Calculated with HSE06@PBE in GPAW, the minimum direct gap, electron affinity and ionisation energy of 10 films that contain selenium are listed here. The structures used here had been relaxed with r2SCAN.

| crystal | crystal structure | film | minimum direct gap (eV) | electron affinity (eV) | ionisation energy (eV) |
|---|---|---|---|---|---|
| ZrSe2(100) | Pca2_1 | 13.3 Å | 1.97 | 2.8 | 4.56 |
| Pb3Se2S(11-20) | P-3m1 | 8.5 Å | 1.86 | 3.3 | 5.02 |
| Ge2SnTe2Se(11-20) | P3m1 | 4.2 Å | 1.56 | 3.8 | 5.11 |
| Sr2SeS(110) | P4/mmm | 12.4 Å | 3.43 | 1.8 | 5.22 |
| CdPbSe2(10-10) | P6_3mc | 11.0 Å | 1.99 | 3.8 | 5.72 |
| ZnSe(10-10) | P6_3mc | 10.3 Å | 2.41 | 3.8 | 6.24 |
| GaAgSe2(110) | I-42d | 6.3 Å | 2.45 | 3.9 | 6.39 |
| Zn3SeS2(010) | Imm2 | 17.3 Å | 2.97 | 3.5 | 6.50 |
| Zn2BeSeS2(11-20) | P3m1 | 7.5 Å | 3.67 | 2.9 | 6.62 |
| ZnIn2Se4(101) | I-42m | 5.1 Å | 2.47 | 4.6 | 6.80 |

The ionisation energy is highest for ZnIn2Se4(101) and lowest for ZrSe2(100). A higher ionisation energy tends to go with a larger minimum direct gap, though not without exceptions.

An exception is GaAgSe2(110). Its ionisation energy, 6.39 eV, is higher than that of Sr2SeS(110), 5.22 eV, but its minimum direct gap, 2.45 eV, is smaller than the 3.43 eV of Sr2SeS(110). Ge2SnTe2Se(11-20) and ZrSe2(100) are also an exception: Ge2SnTe2Se(11-20) has the higher ionisation energy (5.11 eV against 4.56 eV), yet its minimum direct gap is smaller (1.56 eV against 1.97 eV). Averaged over the 4 crystals that contain zinc, the ionisation energy is 6.54 eV, against 5.34 eV for the rest.